## The volume per atom, density and minimum direct gap of crystals of space group C2/m that contain selenium

The table lists the volume per atom, density and minimum direct gap of 12 crystals of space group C2/m that contain selenium, calculated with r2SCAN+D3(BJ) in the unnamed code. Only the mean atomic mass is taken directly from the formula.

\begin{tabular}{lrrrr}
\hline
crystal & mean atomic mass (u) & volume per atom (Å³) & density (g/cm³) & minimum direct gap (eV) \\
\hline
BiSe2 & 122.3 & 27.834 & 7.297 & 1.02 \\
SnSeS & 76.6 & 24.801 & 5.127 & 1.40 \\
GeSeS & 61.2 & 21.427 & 4.745 & 0.51 \\
InSe & 96.9 & 26.845 & 5.994 & 1.63 \\
Sb2Se3 & 96.1 & 28.110 & 5.676 & 0.88 \\
SbSe2 & 93.2 & 27.398 & 5.651 & 1.02 \\
Hf2TiSe4S2 & 87.2 & 23.239 & 6.231 & 0.47 \\
HfSn2Se2S4 & 78.0 & 24.215 & 5.349 & 0.93 \\
Sc2Se3 & 65.4 & 23.854 & 4.550 & 1.22 \\
ZrSeS & 67.4 & 24.212 & 4.624 & 0.76 \\
ZrSn2Se2S4 & 68.3 & 24.326 & 4.663 & 0.79 \\
TiSn2Se2S4 & 63.5 & 22.980 & 4.588 & 0.42 \\
\hline
\end{tabular}

- The volume per atom ranges from 21.427 Å³ for GeSeS to 28.110 Å³ for Sb2Se3.
- Where the mean atomic mass is higher, the volume per atom is mostly larger too.
- A counterexample is Hf2TiSe4S2, whose mean atomic mass of 87.2 u is higher than the 68.3 u of ZrSn2Se2S4, while its volume per atom, 23.239 Å³, is smaller than the 24.326 Å³ found for ZrSn2Se2S4.
- Among the crystals, 7 contain sulfur. Their mean volume per atom is 23.600 Å³, that of the others 26.808 Å³.